### Minimum direct gaps in a set of crystals that contain nitrogen

Using PBEsol+SOC in GPAW 26.7.0, the minimum direct gaps were calculated for 10 crystals that contain nitrogen, and these values make up the table below. These calculations start from crystal structures which had been relaxed with PBEsol beforehand. The column for mean atomic mass follows from the formula alone and is therefore not a calculated result.

```
crystal             minimum direct gap (eV)  mean atomic mass (u)
GaBPN (P3m1)                            0.5                 31.38
YSc2InN4 (I4/mmm)                       0.6                 43.71
InBN2 (P3m1)                            0.8                 38.41
Sc2AlInN4 (I4/mmm)                      0.8                 35.97
AlBPN (P3m1)                            1.2                 20.69
Sc2AlInN4 (I-4m2)                       1.5                 35.97
ScBN2 (P3m1)                            1.9                 20.95
GaAlN2 (R3m)                            2.7                 31.18
GaBN2 (P3m1)                            3.4                 27.14
AlBN2 (P3m1)                            5.0                 16.45
```

Of all the crystals in the table, AlBN2 has the largest minimum direct gap at 5.0 eV, while GaBPN has the smallest minimum direct gap at 0.5 eV. The minimum direct gap and the mean atomic mass appear to be inversely linked, since a larger minimum direct gap generally comes with a lower mean atomic mass in this set. Not all crystals fit this pattern, as the case of GaAlN2 and AlBPN shows: the minimum direct gap of GaAlN2 is larger (2.7 eV against 1.2 eV), while its mean atomic mass is higher (31.18 u against 20.69 u). Among the 4 crystals that contain indium, the minimum direct gap averages 0.9 eV, whereas the other crystals average 2.5 eV. These calculations cannot tell whether every one of these crystals can be produced, and some of them are known only as hypothetical structures.